For 13 crystals of the Cu3Au type, the densities of states near the Fermi level were calculated with WC in FLEUR MaX-R8.1. The results follow. All structures had been relaxed with PBE before these calculations. Unlike the other columns, the mean atomic mass requires no calculation, only the formula.

```
crystal  mean atomic mass (u)  DOS within 0.2 eV of the Fermi level (states/eV per atom)
AgPt3                  173.28                                                       0.94
TaAg3                  126.14                                                       1.87
LaPb3                  190.13                                                       0.70
TaRh3                  122.42                                                       0.56
Fe3Pd                   68.49                                                       1.16
TaRu3                  121.04                                                       1.15
Mn3Pt                   89.97                                                       1.21
MnPt3                  160.04                                                       0.83
CuPt3                  162.20                                                       0.85
GaPd3                   97.25                                                       0.91
TaIr3                  189.40                                                       0.38
TaCo3                   89.44                                                       1.00
CdAu3                  175.83                                                       0.32
```

Where the density of states near the Fermi level is higher, the mean atomic mass is mostly lower. AgPt3 and TaRh3 depart from this. AgPt3 has the higher density of states near the Fermi level (0.94 states/eV per atom against 0.56 states/eV per atom), yet its mean atomic mass is higher (173.28 u against 122.42 u). The highest density of states near the Fermi level in the table belongs to TaAg3 (1.87 states/eV per atom), the lowest to CdAu3 (0.32 states/eV per atom).